# Maximum atomic spin moment, degree of spin polarisation near the Fermi level and density of states near the Fermi level of crystals that contain carbon: Calculated Values

This table covers 8 crystals that contain carbon. Their maximum atomic spin moment, degree of spin polarisation near the Fermi level and density of states near the Fermi level come from PBEsol calculations run in SIESTA. All calculations use structures previously relaxed with PBE. No calculation enters the mean atomic mass, which the formula alone fixes.

| crystal | structure | max. spin moment of an atom (μB) | mean atomic mass (u) | degree of spin polarisation (%) | DOS within 0.2 eV of the Fermi level (states/eV per atom) |
|---|---|---|---|---|---|
| V3C2F | P-4m2 | 0.700 | 32.64 | 16.8 | 0.86 |
| BaCoCO2 | P4/mmm | 0.826 | 48.05 | 49.2 | 0.73 |
| CaCoCO2 | P4/mmm | 0.662 | 28.60 | 46.2 | 0.65 |
| Nb2VCN2 | P-3m1 | 0.676 | 46.13 | 23.4 | 0.64 |
| HfCrC2 | R-3m | 1.706 | 63.63 | 56.8 | 0.62 |
| VGaGeC | P3m1 | 1.308 | 51.33 | 7.6 | 0.59 |
| Ca3TiAs2C | P-6m2 | 0.909 | 47.14 | 13.7 | 0.58 |
| SrFeCO2 | P4/mmm | 2.069 | 37.49 | 4.0 | 0.35 |

V3C2F has the highest density of states near the Fermi level, 0.86 states/eV per atom, while SrFeCO2 has the lowest, 0.35 states/eV per atom. Crystals with a higher density of states near the Fermi level mostly have a smaller maximum atomic spin moment. The tendency fails for V3C2F and CaCoCO2. Although V3C2F has the higher density of states near the Fermi level, 0.86 states/eV per atom against 0.65 states/eV per atom, its maximum atomic spin moment of 0.700 μB is larger than the 0.662 μB of CaCoCO2. The comparison of BaCoCO2 with Nb2VCN2 gives one more exception. Although BaCoCO2 has the higher density of states near the Fermi level (0.73 states/eV per atom against 0.64 states/eV per atom), its maximum atomic spin moment is larger than that of Nb2VCN2 (0.826 μB against 0.676 μB).